Computed mean nearest-neighbour distance, electron affinity and surface energy for a set of films with (001) faces that contain arsenic

For 7 films with (001) faces that contain arsenic, the mean nearest-neighbour distance, electron affinity and surface energy were calculated with PBEsol, using the unnamed code. The table collects the results.

```
crystal          crystal structure    film  mean nearest-neighbour distance (Å)  electron affinity (eV)  surface energy (J/m²)
NaMgAs(001)                 P4/nmm  14.2 Å                                 2.82                     2.0                    0.3
LaAs2(001)                  P2_1/c  15.2 Å                                 2.66                     3.5                    1.0
PtSbAs(001)                  P2_13  12.4 Å                                 2.51                     4.7                    1.1
RhAsTe(001)                  P2_13  15.4 Å                                 2.49                     4.8                    1.1
Cd2As3I(001)                  C2/c  11.7 Å                                 2.60                     4.8                    0.6
CuPbAsO4(001)                  P-1  15.0 Å                                 1.83                     4.8                    0.7
Zn2CuAs2O8(001)                P-1   6.3 Å                                 1.75                     6.5                    0.3
```

Crystals with a larger mean nearest-neighbour distance mostly have a smaller electron affinity. The tendency does not hold for Cd2As3I(001) and PtSbAs(001). The mean nearest-neighbour distance of Cd2As3I(001) is larger (2.60 Å against 2.51 Å), but its electron affinity is larger (4.8 eV against 4.7 eV). Zn2CuAs2O8(001) has the largest electron affinity in the table, 6.5 eV, and NaMgAs(001) has the smallest, at 2.0 eV.